The Fermi velocity, mean nearest-neighbour distance and density of 8 crystals with the rock-salt structure follow. They were calculated with VASP 6.6.1, using revTPSS. The mean atomic mass is taken directly from the formula.

| crystal | mean atomic mass (u) | mean Fermi velocity (×10⁵ m/s) | mean nearest-neighbour distance (Å) | density (g/cm³) |
|---|---|---|---|---|
| SnAs | 96.8 | 14.716 | 2.86 | 6.85 |
| SnP | 74.8 | 13.856 | 2.77 | 5.86 |
| SnSb | 120.2 | 13.702 | 3.05 | 7.06 |
| YO | 52.5 | 8.740 | 2.40 | 6.32 |
| AlAs | 51.0 | 7.418 | 2.63 | 4.68 |
| YBi | 148.9 | 7.351 | 3.14 | 7.98 |
| NdO | 80.1 | 3.025 | 2.49 | 8.60 |
| NiO | 37.3 | 2.293 | 2.10 | 6.73 |

The mean nearest-neighbour distance is largest for YBi, 3.14 Å, and smallest for NiO, 2.10 Å. In most cases a higher mean atomic mass goes with a larger mean nearest-neighbour distance. This is a tendency, not a law. Not every pair fits. For YO the mean atomic mass is 52.5 u and the mean nearest-neighbour distance is 2.40 Å. For AlAs they are 51.0 u and 2.63 Å. The mean nearest-neighbour distance of YO is smaller, although its mean atomic mass is higher.